### Results for films that contain nickel (density of states near the Fermi level and work function)

What follows are calculated density of states near the Fermi level and work function for 9 films that contain nickel. I did the calculations in CP2K 2026.2 at the PBE level. Before these calculations I had relaxed the crystal structures with PBEsol.

```
crystal        crystal structure   film  DOS within 0.2 eV of the Fermi level (states/eV per atom)  work function (eV)
Ni2CuRu2(001)               C2/m  5.4 Å                                                       2.21                 5.0
NiRu3(110)                  Pmmm  4.3 Å                                                       1.22                 5.2
TiNiSi(100)                 Pnma  9.1 Å                                                       0.65                 4.8
Ni2SiGe(010)              Pmn2_1  5.3 Å                                                       0.64                 4.4
Ni2AuSn(110)             Heusler  6.5 Å                                                       0.64                 4.9
Al5CoNi(010)                  Cm  5.6 Å                                                       0.62                 4.3
NiPtSiGe(100)             Pmn2_1  5.2 Å                                                       0.46                 4.6
Al2NiPt(100)                P2_1  9.5 Å                                                       0.38                 4.6
NiSi2(111)              fluorite  9.3 Å                                                       0.34                 4.5
```

Where the work function is larger, the density of states near the Fermi level is mostly higher as well. One case that goes against this is NiPtSiGe(100) and Ni2SiGe(010): NiPtSiGe(100) has the larger work function of the two (4.6 eV against 4.4 eV), yet its density of states near the Fermi level of 0.46 states/eV per atom is lower than the 0.64 states/eV per atom of Ni2SiGe(010).